This table holds calculated values of the band gap and ionisation energy for 7 films with (100) faces. All calculations used PBE+D3(BJ) and were run in CP2K. Before these calculations, the structures had been relaxed with r2SCAN.

\begin{tabular}{lrrrr}
\hline
crystal & crystal structure & film & band gap (eV) & ionisation energy (eV) \\
\hline
SrBiClO2(100) & Cmcm & 5.7 Å & 2.174 & 6.00 \\
AlGa2N3(100) & Imm2 & 6.3 Å & 1.889 & 5.68 \\
Mg2Ge3O8(100) & C2/m & 9.7 Å & 3.158 & 5.46 \\
GaAlN2(100) & P-4m2 & 4.7 Å & 1.371 & 5.28 \\
AlGa4As5(100) & Imm2 & 6.0 Å & 0.328 & 4.95 \\
BaCdPF(100) & P4/nmm & 6.6 Å & 0.894 & 3.64 \\
Ca4P2O(100) & I4/mmm & 4.5 Å & 1.306 & 3.10 \\
\hline
\end{tabular}

- As a rule, the ionisation energy tends to be higher where the band gap is larger.
- An example that does not fit is Ca4P2O(100), whose band gap (1.306 eV) is larger than that of AlGa4As5(100) (0.328 eV), although its ionisation energy (3.10 eV) is lower than that of AlGa4As5(100) (4.95 eV).
- If we take only the 3 crystals that contain oxygen, the mean band gap is 2.213 eV, compared with 1.121 eV for the remaining ones.
- The largest band gap belongs to Mg2Ge3O8(100), at 3.158 eV. The smallest belongs to AlGa4As5(100), at 0.328 eV.